# Debye temperature, minimum optical phonon frequency and elastic constant C13 of crystals of four elements

Below are Debye temperature, minimum optical phonon frequency and elastic constant C13 of 18 crystals of four elements. The values come from PET-OMat-S calculations run in UPET.

```
crystal,elastic Debye temperature (K),min. optical phonon at Γ (cm⁻¹),C13 (GPa)
PtGeTeS (R3m),208,76,58
ZrNb3C2N2 (P3m1),616,100,165
YSc2In2N5 (I4mm),578,89,114
GeSnTeSe (R3m),184,52,20
Ga2InAs2P (I-4m2),299,56,44
HfNbSiC (R3m),312,131,137
YScAl2N4 (R3m),770,126,73
AlB4P4N (R3m),977,126,45
TiCo6Si3Sn3 (P3m1),430,-100,102
ZnCdHgS3 (P3m1),224,29,37
AlGa4P4N (R3m),430,57,40
B4SbAs2P (P-42m),627,161,63
AlGa2In2Sb5 (I-4m2),217,36,32
GaIn2As2P5 (R3m),256,43,22
VW2Si5Ge (I4mm),564,104,94
VZnCu2S4 (I-4),302,73,68
MnFeCoNi (P4mm),493,153,45
Al3BiSbAs (P3m1),266,39,24
```

Of all entries, B4SbAs2P shows the highest minimum optical phonon frequency (161 cm⁻¹) and TiCo6Si3Sn3 the lowest (-100 cm⁻¹). In most pairs of crystals, the one with the higher minimum optical phonon frequency also has the higher Debye temperature. PtGeTeS and TiCo6Si3Sn3 go against this tendency. PtGeTeS has the higher minimum optical phonon frequency (76 cm⁻¹ against -100 cm⁻¹), yet its Debye temperature is lower: 208 K against 430 K. HfNbSiC is also an exception: it has the higher minimum optical phonon frequency (131 cm⁻¹ against 89 cm⁻¹ for YSc2In2N5), yet its Debye temperature is lower, at 312 K against 578 K.

A minus sign in the phonon frequency column denotes an imaginary frequency, which indicates that the structure is not stable in its current form.